## Computed mean nearest-neighbour distance and surface energy for films that contain oxygen

For 10 films that contain oxygen, I calculated the mean nearest-neighbour distance and surface energy with MACE-MPA-0 as implemented in MACE 0.3.16. The results are collected in the following table.

```
crystal         crystal structure    film  mean nearest-neighbour distance (Å)  surface energy (J/m²)
LaScO3(001)                  Pnma  11.4 Å                                 2.13                  1.103
TiZnO3(010)                Pna2_1   7.6 Å                                 1.89                  1.028
La2MgTiO6(010)             P2_1/c   5.6 Å                                 2.01                  0.970
MgZnCdO3(100)                Imm2   8.3 Å                                 2.00                  0.959
La2CuO4(100)               I4/mmm   8.0 Å                                 2.16                  0.872
MgZn2CdO4(010)                 Cm   8.3 Å                                 1.98                  0.846
Cu2O(111)                   Pn-3m  12.1 Å                                 1.86                  0.785
Mg3Zn2O5(110)              I4/mmm   4.2 Å                                 2.12                  0.699
Mg2ZnCdO4(110)               P4mm   4.4 Å                                 2.08                  0.640
CsInO2(11-20)            P6_3/mmc   8.5 Å                                 2.35                  0.308
```

I obtain the largest mean nearest-neighbour distance for CsInO2(11-20), with 2.35 Å, and the smallest for Cu2O(111), with 1.86 Å. The surface energies show no clear dependence on the mean nearest-neighbour distances in this table.